Work function, surface energy and density of states near the Fermi level of films that contain carbon

For 11 films that contain carbon, the work function, surface energy and density of states near the Fermi level were calculated with LDA, using VASP 6.6.1, and the results are collected in the following table.

```
crystal,crystal structure,film,work function (eV),surface energy (J/m²),DOS within 0.2 eV of the Fermi level (states/eV per atom)
Ge3C(11-20),P3m1,3.6 Å,4.6,0.54,0.17
Si2GeC(100),Pmn2_1,5.0 Å,5.1,1.53,0.45
Ti5WC6(100),C2/m,12.8 Å,4.4,2.03,0.24
TaNbC2(11-20),P-6m2,11.0 Å,4.3,2.62,0.33
LuNi2B2C(100),I4/mmm,6.8 Å,4.6,2.74,0.47
Ta2Nb2BC(10-10),P-3m1,5.4 Å,4.1,2.78,0.77
HfMoCN(11-20),P3m1,7.4 Å,4.3,3.11,0.55
Ta2Nb4C3(110),C2/m,8.9 Å,3.9,3.38,0.62
Hf2CN(10-10),R-3m,4.6 Å,4.5,3.91,0.52
TiTaNbC3(11-20),P3m1,4.6 Å,4.3,4.01,0.61
HfC(110),rock salt,4.9 Å,3.9,4.18,0.49
```

The highest density of states near the Fermi level is found for Ta2Nb2BC(10-10) and the lowest for Ge3C(11-20). A tendency can be seen in the table: a higher surface energy mostly comes with a higher density of states near the Fermi level. HfC(110) and Ta2Nb2BC(10-10) form an exception: with surface energy values of 4.18 J/m² and 2.78 J/m², the density of states near the Fermi level of HfC(110) (0.49 states/eV per atom) is lower than that of Ta2Nb2BC(10-10) (0.77 states/eV per atom). LuNi2B2C(100) and Ta2Nb2BC(10-10) have nearly the same surface energy (2.74 J/m² and 2.78 J/m²) but clearly different densities of states near the Fermi level: 0.47 states/eV per atom and 0.77 states/eV per atom.